The following table gives surface energy, work function and density of states near the Fermi level for each of 6 films that contain lithium, as calculated at the PBE level in GPAW 26.7.0.

| crystal | crystal structure | film | surface energy (J/m²) | work function (eV) | DOS within 0.2 eV of the Fermi level (states/eV per atom) |
|---|---|---|---|---|---|
| Li2GaPTe(110) | P4/mmm | 5.1 Å | 0.33 | 4.931 | 0.527 |
| Li2Mg(100) | Cmcm | 4.9 Å | 0.48 | 2.750 | 0.585 |
| LiAg(10-10) | R-3m | 5.9 Å | 0.72 | 3.638 | 0.384 |
| LiMgHgPd(110) | F-43m | 4.6 Å | 0.74 | 3.706 | 0.321 |
| LiMg2Ag(110) | Heusler | 9.4 Å | 0.80 | 3.870 | 0.436 |
| LiPd3(111) | Cu3Au type | 9.0 Å | 1.14 | 4.663 | 1.126 |

Of all entries, Li2GaPTe(110) shows the lowest surface energy, 0.33 J/m², and LiPd3(111) the highest, 1.14 J/m². No clear connection between the surface energy and the work function can be seen in these data.